Point defects in crystals that contain rhenium: maximum shift of a host atom and outward shift of the neighbours

What follows is a table of 8 point defects in crystals that contain rhenium. The maximum shift of a host atom and outward shift of the neighbours in it were calculated at the PET-OMat-S level with UPET 0.3.1.

```
crystal    crystal structure                                                defect  max. shift of a host atom (Å)  mean outward shift of neighbours (Å)
TiTaRe2              Heusler                          Ti vacancy, cell of 31 atoms                          0.026                                −0.008
ReSeS                  F-43m                    S-on-Se antisite, cell of 24 atoms                          0.039                                −0.027
ReMoTe2S2               Imm2  Te vacancy (next to 1 Mo and 2 Re), cell of 23 atoms                          0.050                                 0.036
TiReSi                 P-62m     Re-on-Si antisite (6-fold site), cell of 27 atoms                          0.093                                 0.078
NbReSi                 P-62m            Si vacancy (9-fold site), cell of 26 atoms                          0.104                                −0.061
Li2ReCl6                   –                   Li vacancy, sheet, cell of 35 atoms                          0.117                                 0.061
ReWO6                 P4/mmm            O vacancy (next to 2 Re), cell of 31 atoms                          0.134                                 0.083
TaVRe2O8                Cmmm                          Re vacancy, cell of 23 atoms                          0.299                                 0.150
```

Of all the entries, the Ti vacancy in TiTaRe2 has the smallest maximum shift of a host atom (0.026 Å), while the Re vacancy in TaVRe2O8 has the largest (0.299 Å). As a rough rule, crystals with a larger outward shift of the neighbours here also tend to have a larger maximum shift of a host atom, though not in every case. Compare the Ti vacancy in TiTaRe2 with the Si vacancy in NbReSi. Although the Ti vacancy in TiTaRe2 has the larger outward shift of the neighbours, −0.008 Å against −0.061 Å, its maximum shift of a host atom of 0.026 Å is smaller than that of the Si vacancy in NbReSi, 0.104 Å.